### The maximum atomic spin moments of crystals of space group P6_3/mmc

Using SIESTA with PBE, the maximum atomic spin moments were computed for 12 crystals of space group P6_3/mmc. The table below summarises the results. Relaxation of the crystal structures had been carried out beforehand with PBEsol. The mean atomic mass did not come from the calculations. It was obtained directly from the formula of each crystal.

```
crystal,mean atomic mass (u),max. spin moment of an atom (μB)
Ba2Mn2Bi2O,117,4.50
Ba2Mn2Sb2O,92,4.46
CsVBr3,85,2.72
Ba2Mn2As2O,79,4.47
Co2Pd,75,1.90
Ni2Pd,75,0.77
NbCo2,70,0.52
MnGaFe,60,2.68
Ti2TaCrC2,59,2.55
MnFeSi,46,2.11
MgTi2,40,0.62
YVO3,38,1.67
```

The largest maximum atomic spin moment in the table was that of Ba2Mn2Bi2O (4.50 μB), and the smallest was that of NbCo2 (0.52 μB). The mean atomic mass and the maximum atomic spin moment generally rose together: a higher mean atomic mass mostly went with a larger maximum atomic spin moment. One exception was Ni2Pd, whose mean atomic mass of 75 u was higher than the 59 u of Ti2TaCrC2, while its maximum atomic spin moment, 0.77 μB, was smaller than that of Ti2TaCrC2, 2.55 μB. NbCo2 and MnFeSi formed another exception. Even though NbCo2 showed a higher mean atomic mass than MnFeSi (70 u and 46 u), the maximum atomic spin moment calculated for NbCo2, 0.52 μB, was smaller than the 2.11 μB calculated for MnFeSi. Splitting the table gave a mean maximum atomic spin moment of 4.48 μB for the 3 crystals that contain barium and of 1.73 μB for the others. The series Ba2Mn2As2O 4.47 μB, Ba2Mn2Sb2O 4.46 μB, Ba2Mn2Bi2O 4.50 μB differed only in one element, taken from successive rows of the same group, yet the maximum atomic spin moment went up at some steps and down at others.